# Calculated density of states near the Fermi level and volume per atom of crystals that contain aluminium

For 12 crystals that contain aluminium, the density of states near the Fermi level and volume per atom have been calculated with LDA, using VASP. The results are collected in the table below.

<table>
<tr><th>crystal</th><th>structure</th><th>DOS within 0.2 eV of the Fermi level (states/eV per atom)</th><th>volume per atom (Å³)</th></tr>
<tr><td>AlI</td><td>NiAs type</td><td>0.2</td><td>30.785</td></tr>
<tr><td>AlCu</td><td>Pmma</td><td>0.2</td><td>12.623</td></tr>
<tr><td>NbAlN2</td><td>P-3m1</td><td>0.3</td><td>9.350</td></tr>
<tr><td>Al3Ir</td><td>P6_3/mmc</td><td>0.3</td><td>14.057</td></tr>
<tr><td>Al2RhRu</td><td>Heusler</td><td>0.3</td><td>12.861</td></tr>
<tr><td>TiAl6W</td><td>P4/mmm</td><td>0.3</td><td>14.774</td></tr>
<tr><td>Al4CuAg</td><td>I422</td><td>0.3</td><td>15.514</td></tr>
<tr><td>MnAlAgPt</td><td>F-43m</td><td>0.5</td><td>14.332</td></tr>
<tr><td>Hf2Al3Au</td><td>R-3m</td><td>0.7</td><td>16.636</td></tr>
<tr><td>AlCuIr2</td><td>P4/mmm</td><td>0.9</td><td>12.835</td></tr>
<tr><td>TaAlAgRu</td><td>F-43m</td><td>0.9</td><td>15.186</td></tr>
<tr><td>AlFe</td><td>CsCl type</td><td>1.1</td><td>11.232</td></tr>
</table>

The values of volume per atom and density of states near the Fermi level do not appear to be related in any systematic way here. An almost identical volume per atom, 12.861 Å³ for Al2RhRu and 12.835 Å³ for AlCuIr2, does not lead to a similar density of states near the Fermi level. The values are 0.3 states/eV per atom and 0.9 states/eV per atom. Of the crystals in the table, AlI has the largest volume per atom, at 30.785 Å³, and NbAlN2 the smallest, at 9.350 Å³. The densities here should be read with the fact in mind that LDA usually gives slightly smaller volumes than measured, and therefore slightly high densities.